This table covers 16 point defects in crystals that contain molybdenum. For each, it gives the defect formation energy, maximum shift of a host atom and outward shift of the neighbours. We calculated them with PBE+D3(BJ) in GPAW.

| crystal | crystal structure | defect | defect formation energy (eV) | max. shift of a host atom (Å) | mean outward shift of neighbours (Å) |
|---|---|---|---|---|---|
| NbMoSe2S2 | P-6m2 | S vacancy, cell of 23 atoms | 2.93 | 0.34 | 0.137 |
| WMo3Se5S3 | P3m1 | Se-on-Mo antisite (site 1 of 3), cell of 36 atoms | 5.35 | 0.20 | 0.135 |
| TaMoS4 | P-3m1 | S-on-Mo antisite, cell of 36 atoms | 5.90 | 0.16 | 0.091 |
| WMoSe4 | P-6m2 | Se-on-W antisite, cell of 24 atoms | 4.83 | 0.15 | 0.079 |
| NbW2MoS8 | P3m1 | S vacancy (site 3 of 8), cell of 35 atoms | 2.92 | 0.08 | 0.062 |
| VMoTe3S | P3m1 | Mo-on-V antisite, cell of 24 atoms | 0.32 | 0.04 | 0.039 |
| Ta2WMoS8 | Pmm2 | Ta vacancy (site 2 of 2), cell of 23 atoms | 6.68 | 0.07 | 0.033 |
| Ta2Mo2Se7S | P3m1 | Mo vacancy (site 2 of 2), cell of 35 atoms | 5.45 | 0.06 | 0.002 |
| WMoTe2S2 | P3m1 | W-on-Mo antisite, cell of 24 atoms | 0.39 | 0.01 | 0.001 |
| WMoSeS3 | P3m1 | W-on-Mo antisite, cell of 24 atoms | 0.14 | 0.01 | 0.001 |
| Mo2SeS3 | P-3m1 | Mo vacancy (next to 3 S and 3 Se), cell of 35 atoms | 5.75 | 0.17 | −0.011 |
| TiMoSe4 | P-6m2 | Ti vacancy, cell of 23 atoms | 4.71 | 0.05 | −0.013 |
| MoS2 | P6_3/mmc | S vacancy, +2.4% biaxial strain in the (0001) plane, cell of 23 atoms | 2.06 | 0.05 | −0.018 |
| VMoSe2S2 | P3m1 | S vacancy (next to 3 Mo), cell of 23 atoms | 3.52 | 0.03 | −0.019 |
| TaMoSe2S2 | P-6m2 | Mo-on-Ta antisite, cell of 24 atoms | 0.55 | 0.03 | −0.030 |
| Mo2TeSe3 | P3m1 | Mo vacancy (next to 3 Se and 3 Te), cell of 23 atoms | 3.86 | 0.13 | −0.087 |

The lowest defect formation energy belongs to the W-on-Mo antisite in WMoSeS3 (0.14 eV). The highest belongs to the Ta vacancy in Ta2WMoS8 (6.68 eV). There is a trend between the maximum shift of a host atom and the defect formation energy. Crystals with a larger maximum shift of a host atom mostly show a higher defect formation energy. The S vacancy in NbMoSe2S2 and the Ta vacancy in Ta2WMoS8 go against this trend. The S vacancy in NbMoSe2S2 has the larger maximum shift of a host atom of the two, 0.34 Å against 0.07 Å. Yet its defect formation energy is lower: 2.93 eV against 6.68 eV. This is not the only exception. For the S vacancy in NbW2MoS8 and the Ti vacancy in TiMoSe4, the maximum shift of a host atom is 0.08 Å and 0.05 Å, so the S vacancy in NbW2MoS8 has the larger maximum shift of a host atom. The defect formation energy is 2.92 eV for the S vacancy in NbW2MoS8 and 4.71 eV for the Ti vacancy in TiMoSe4, so the defect formation energy of the S vacancy in NbW2MoS8 is lower. Defects here are neutral. Their energies refer to the pure elements as the source and sink of atoms.